For this table we took 8 point defects in crystals that contain oxygen and ran PBE calculations in SIESTA 5.4.2 to get their maximum atomic spin moment and maximum gap near the Fermi level. The structures we used had already been relaxed with r2SCAN, a different method from the one used here.

| crystal | crystal structure | defect | max. spin moment of an atom (μB) | max. gap near the Fermi level (eV) |
|---|---|---|---|---|
| Y3ScO6 | R3 | Ba-doped, cell of 30 atoms | 0.2 | 4.3 |
| Sr3As2O8 | R-3m | Ge-doped, cell of 26 atoms | 0.2 | 4.0 |
| LuAsO4 | I4_1/amd | Lu vacancy, cell of 47 atoms | 0.3 | 3.7 |
| Ba3Zr2O7 | I4/mmm | O vacancy (site 2 of 3), cell of 23 atoms | 0.0 | 2.5 |
| HfTiO4 | P2_1/m | Hf vacancy, cell of 23 atoms | 1.3 | 1.8 |
| ZnAl3GaCdO8 | R3m | F interstitial, cell of 29 atoms | 0.5 | 1.8 |
| InGaZnO4 | R3m | Ga vacancy, cell of 27 atoms | 0.5 | 1.5 |
| In2O3 | Pbcn | N-doped, cell of 40 atoms | 0.7 | 0.6 |

The largest maximum atomic spin moment in the table belonged to the Hf vacancy in HfTiO4 (1.3 μB), and the smallest maximum atomic spin moment belonged to the O vacancy in Ba3Zr2O7 (0.0 μB). Crystals whose maximum gap near the Fermi level was larger usually had a maximum atomic spin moment that was smaller, with some exceptions. Ba-doped Y3ScO6 and the O vacancy in Ba3Zr2O7 were among the cases that broke the trend. With 4.3 eV, Ba-doped Y3ScO6 had a maximum gap near the Fermi level that was larger than the 2.5 eV of the O vacancy in Ba3Zr2O7, and still its maximum atomic spin moment of 0.2 μB was larger than the 0.0 μB of the O vacancy in Ba3Zr2O7.